Calculation of band gap and effective hole mass for crystals that contain oxygen

For 7 crystals that contain oxygen, the band gap and effective hole mass were calculated with Quantum ESPRESSO at the rSCAN level. The results are given in the table. The crystal structures had been relaxed beforehand with r2SCAN.

| crystal | structure | band gap (eV) | hole mass (mₑ) |
|---|---|---|---|
| BaAu2O2 | I4_1/amd | 2.0 | 0.463 |
| CaZn3O4 | Amm2 | 1.7 | 0.822 |
| BaSrZrTiO6 | F-43m | 3.0 | 1.234 |
| HfTi2SiO8 | Pm | 2.2 | 1.875 |
| KTaO3 | R-3 | 4.6 | 2.236 |
| SrO2 | I4/mmm | 3.5 | 2.384 |
| CsNbO3 | Amm2 | 4.1 | 2.678 |

The extremes of the band gap are given by KTaO3 with 4.6 eV at the upper end and by CaZn3O4 with 1.7 eV at the lower end. A tendency is observed for the band gap to be larger where the effective hole mass is larger. Not every pair fits. For CaZn3O4 the effective hole mass is 0.822 mₑ and the band gap is 1.7 eV. For BaAu2O2 they are 0.463 mₑ and 2.0 eV. The band gap of CaZn3O4 is smaller, although its effective hole mass is larger.